We ran PET-OMAD-S calculations in UPET for 13 point defects in crystals that contain aluminium. The table shows the resulting maximum shift of a host atom, defect formation energy and outward shift of the neighbours.

```
crystal      crystal structure                                                                             defect  max. shift of a host atom (Å)  defect formation energy (eV)  mean outward shift of neighbours (Å)
La2Al2GaAs                Imm2                                                La-on-Ga antisite, cell of 30 atoms                            0.6                           1.8                                 -0.12
Ga3AlAs4                 P-4m2  Ga vacancy (site 1 of 2), +1% biaxial strain in the (001) plane, cell of 31 atoms                            0.3                           3.2                                 -0.22
CaAl2Si2                 P-3m1        Al-on-Ca antisite, +1% biaxial strain in the (0001) plane, cell of 30 atoms                            0.2                           2.6                                 -0.16
AlGa5Sb6                  C222                        Al-on-Sb antisite (next to 1 Al and 3 Ga), cell of 24 atoms                            0.1                           1.8                                 -0.12
Al2Ga                     C2/c                                         Al vacancy (site 2 of 2), cell of 35 atoms                            0.1                           0.4                                 -0.05
Al2In3Sb4As                 Cm                                 In-on-Al antisite (next to 4 Sb), cell of 30 atoms                            0.1                           0.1                                  0.12
AlIn2Sb3                 I-4m2                                                Sb-on-In antisite, cell of 30 atoms                            0.1                           1.0                                  0.07
AlAg                   WC type                                                       Ag vacancy, cell of 35 atoms                            0.1                           0.5                                 -0.05
NbAl10W                   P312                                         Al vacancy (site 3 of 5), cell of 35 atoms                            0.1                           1.8                                 -0.02
Al3Ag                      P-1                                                Al-on-Ag antisite, cell of 32 atoms                            0.0                           0.3                                  0.00
Al4Co2CuRu              I4/mmm                                                Cu-on-Ru antisite, cell of 32 atoms                            0.0                           0.9                                  0.01
TiNbAl12W2              I4/mmm                                                 Nb-on-W antisite, cell of 32 atoms                            0.0                          -1.1                                  0.01
AlGa2As3                  Imm2                                                Ga-on-Al antisite, cell of 30 atoms                            0.0                           0.2                                  0.00
```

The defect formation energy and the outward shift of the neighbours tend to move in opposite directions. The Sb-on-In antisite in AlIn2Sb3 breaks the pattern when set beside the Al-on-Ag antisite in Al3Ag. Its defect formation energy is higher (1.0 eV against 0.3 eV). Its outward shift of the neighbours, however, is larger (0.07 Å against 0.00 Å). The comparison of the Cu-on-Ru antisite in Al4Co2CuRu with the Al vacancy in Al2Ga gives one more exception. Here the Cu-on-Ru antisite in Al4Co2CuRu has the higher defect formation energy of the two, at 0.9 eV compared with 0.4 eV. But the Cu-on-Ru antisite in Al4Co2CuRu has a larger outward shift of the neighbours, at 0.01 Å compared with -0.05 Å for the Al vacancy in Al2Ga. The mean outward shift of the neighbours is -0.10 Å for the 5 crystals that contain gallium. It is 0.00 Å for all other entries. The In-on-Al antisite in Al2In3Sb4As has the largest outward shift of the neighbours here (0.12 Å). The Ga vacancy in Ga3AlAs4 has the smallest (-0.22 Å).

All defects here carry no charge. The energies assume atoms are exchanged with the pure elements.